Table lists 11 crystals that contain oxygen with net spin moment per atom and degree of spin polarisation near the Fermi level, calculated with PBE in VASP 6.6.1. Keep in mind where the structures come from. They were relaxed earlier with PBEsol. Do not count the mean atomic mass among the results. You can work it out from the formula.

\begin{tabular}{lrrrr}
\hline
crystal & structure & net moment per atom (μB) & degree of spin polarisation (\%) & mean atomic mass (u) \\
\hline
FeO & rock salt & 2.00 & 94.8 & 35.9 \\
VO2 & P4\_2/mnm & 0.33 & 91.5 & 27.6 \\
SrCaFeBiO6 & F-43m & 0.29 & 80.9 & 48.9 \\
VRuO3 & R32 & 0.19 & 78.2 & 40.0 \\
Y2CoNiO6 & P-6m2 & 0.22 & 68.3 & 39.1 \\
La2NiO4 & I4/mmm & 0.11 & 64.4 & 57.2 \\
Ca2NbFeO6 & P4/mmm & 0.25 & 56.6 & 32.5 \\
TiFePb2O6 & P4/mmm & 0.34 & 53.0 & 61.4 \\
TaFePb2O6 & P4/mmm & 0.38 & 46.5 & 74.7 \\
Ba2Mn3As2O2 & I4/mmm & 0.77 & 28.9 & 69.0 \\
BaSrRu2O6 & Imm2 & 0.36 & 22.6 & 52.3 \\
\hline
\end{tabular}

A rough rule holds in this set. A higher degree of spin polarisation near the Fermi level tends to come with a lower mean atomic mass. Treat it as a tendency only. Here is a case that breaks the rule. SrCaFeBiO6 has a degree of spin polarisation near the Fermi level of 80.9 %, Ca2NbFeO6 one of 56.6 %. So the degree of spin polarisation near the Fermi level is higher for SrCaFeBiO6. Its mean atomic mass is 48.9 u, though, and that is higher than 32.5 u for Ca2NbFeO6. TiFePb2O6 and BaSrRu2O6 likewise go against the tendency. With 53.0 %, TiFePb2O6 has a higher degree of spin polarisation near the Fermi level than BaSrRu2O6, which has 22.6 %. But the mean atomic mass of TiFePb2O6 is higher: 61.4 u, compared with 52.3 u for BaSrRu2O6.